Crystals that contain copper: mean nearest-neighbour distance and density

Table entries give the mean nearest-neighbour distance and density for 9 crystals that contain copper. These values come from PET-OMAD-S calculations carried out in UPET. Unlike the other columns, the mean atomic mass comes from the formula alone.

```
crystal,structure,mean atomic mass (u),mean nearest-neighbour distance (Å),density (g/cm³)
LiCuO2,C2/m,26,1.90,4.580
CaCuO2,P4/mmm,34,2.05,4.904
Al3NiCu2,P4/mmm,44,2.52,5.923
ScInCu2W4O16,C2,53,1.89,7.767
MgCu4Sn,F-43m,66,2.60,7.819
TiInCu2,Heusler,72,2.67,8.221
InCuSe2,P3m1,84,2.45,5.812
AlGaCu2Te4,I-4,92,2.58,5.652
CuW,P4/mmm,124,2.62,15.086
```

- Crystals with a larger mean nearest-neighbour distance tend to have a higher density as well.
- The tendency does not hold for AlGaCu2Te4 and ScInCu2W4O16. Of the two, AlGaCu2Te4 has the larger mean nearest-neighbour distance, at 2.58 Å compared with 1.89 Å. Its density, however, is lower: 5.652 g/cm³ compared with 7.767 g/cm³.
- The density ranges from 4.580 g/cm³ for LiCuO2 to 15.086 g/cm³ for CuW.